Point defects in crystals that contain oxygen: maximum atomic spin moment and maximum gap near the Fermi level

Below, maximum atomic spin moment and maximum gap near the Fermi level for 19 point defects in crystals that contain oxygen. All of it was calculated in the unnamed plane-wave code at the DD-r2SCANH level. We used structures already relaxed with r2SCAN and did not relax them again.

```
crystal,crystal structure,defect,max. spin moment of an atom (μB),max. gap near the Fermi level (eV)
Al2O3,Pbcn,"Zn-doped, cell of 40 atoms",0.371,6.675
HfO2,Pca2_1,6.25% Y,0.134,6.086
MgO2,Pa-3,"Y-doped, cell of 48 atoms",0.086,5.919
MgO,rock salt,"Pt-doped, cell of 54 atoms",1.387,5.441
ZrSiO4,I4_1/amd,"Cr-doped, cell of 48 atoms",1.646,5.009
Ca2SnO4,Pbam,"C-doped, cell of 56 atoms",1.252,3.940
CaTiGeO5,C2/c,"Ta-doped, cell of 32 atoms",0.608,3.756
LaTaO4,Cmc2_1,"Ba-doped, cell of 24 atoms",0.672,3.414
Mg6NiO8,Fm-3m,"Li interstitial, cell of 61 atoms",1.034,3.360
Ta2NiO6,P4_2/mnm,"Al-doped, cell of 36 atoms",1.745,3.290
Ta2O5,Cmmm,25% Sn,0.226,3.259
BaNiO2,Cmcm,"Cu-doped, cell of 32 atoms",0.668,3.091
SnO2,rutile,3.12% P,0.552,2.745
MoO3,P2_1/c,"Si-doped, cell of 32 atoms",0.791,2.455
GeO2,Pbcn,"Li-doped, cell of 24 atoms",0.756,2.127
SrSc2O4,Cmcm,"Sc vacancy, cell of 41 atoms",0.863,1.915
BiFeO3,R3c,"Ta-doped, cell of 30 atoms",4.001,1.668
Ag3SeNO3,R3c,"P-doped, cell of 32 atoms",0.318,1.570
WO3,P6/mmm,11.1% Ti,0.440,1.155
```

Ta-doped BiFeO3 has the largest maximum atomic spin moment in the table, 4.001 μB, while Y-doped MgO2 has the smallest, 0.086 μB. Knowing the maximum atomic spin moment here tells you little about the maximum gap near the Fermi level.